Here I collect 18 crystals of space group P3m1 that contain nitrogen and give their formation energy and mean nearest-neighbour distance, each calculated with PET-OMat-S using UPET.

| crystal | formation energy (eV/atom) | mean nearest-neighbour distance (Å) |
|---|---|---|
| In3PN2 | 0.078 | 2.2675 |
| GaIn2BN4 | 0.040 | 1.8654 |
| Ga2InBN4 | −0.165 | 1.8308 |
| VInAsN | −0.199 | 2.2546 |
| Ga3PN2 | −0.274 | 2.0504 |
| Al3In3PN5 | −0.454 | 2.0627 |
| Al2Ga3In3N8 | −0.457 | 1.9860 |
| ZrPbSbN | −0.515 | 2.4957 |
| NbCrMo4N6 | −0.561 | 2.1511 |
| HfCr2WN4 | −0.662 | 2.1010 |
| Sc2InBN4 | −0.727 | 1.9160 |
| TiWCN | −0.739 | 2.1711 |
| ScAlB2N4 | −0.863 | 1.7016 |
| LaScGaN3 | −0.956 | 2.2962 |
| TiTa3N2 | −1.001 | 2.1651 |
| Y2AlInN4 | −1.003 | 2.1054 |
| GaAl3N4 | −1.224 | 1.9135 |
| ZrHfMoN3 | −1.282 | 2.2129 |

If I sort the crystals by mean nearest-neighbour distance, the formation energies show no clear pattern along the list. Of all the crystals here, In3PN2 has the highest formation energy (0.078 eV/atom), while ZrHfMoN3 has the lowest (−1.282 eV/atom).